### Data on crystals of two elements: minimum direct gap, volume per atom and density

This table collects the calculated minimum direct gap, volume per atom and density of 16 crystals of two elements. All values come from PBE+D2 calculations carried out in Quantum ESPRESSO.

```
crystal	minimum direct gap (eV)	volume per atom (Å³)	density (g/cm³)
MoTe2 (P6_3/mmc)	1.0	25.2	7.699
MoSe2 (P6_3/mmc)	1.4	20.6	6.812
CuI (wurtzite)	1.3	26.3	6.021
BAs (zinc blende)	3.3	13.6	5.232
GaP (wurtzite)	1.4	19.8	4.212
Mg3Sb2 (P-3m1)	1.1	25.9	4.065
As2O3 (Fdd2)	3.3	17.1	3.842
ZrS2 (CdI2 type)	1.6	22.5	3.824
Li2Te (antifluorite)	3.3	22.3	3.519
Rb2Te (antifluorite)	2.2	50.2	3.293
SrH2 (fluorite)	2.9	16.3	3.037
Rb2S (antifluorite)	2.5	37.9	2.968
Li2Se (antifluorite)	3.4	17.9	2.870
MgCl2 (R-3m)	5.6	22.8	2.313
TiO2 (P3_221)	3.5	19.8	2.229
SiO2 (Ima2)	5.9	17.8	1.867
```

Where the minimum direct gap is larger, the density is generally lower. Compare BAs with ZrS2: the minimum direct gap is 3.3 eV for BAs and 1.6 eV for ZrS2, so larger for BAs, whereas the density of BAs, 5.232 g/cm³, is higher than that of ZrS2, 3.824 g/cm³. As2O3 and Rb2Te likewise break the trend. The minimum direct gap of As2O3 is larger, at 3.3 eV compared with 2.2 eV, whereas its density is higher: 3.842 g/cm³ against 3.293 g/cm³ for Rb2Te. The values of minimum direct gap span the interval between MoTe2, with 1.0 eV, and SiO2, with 5.9 eV.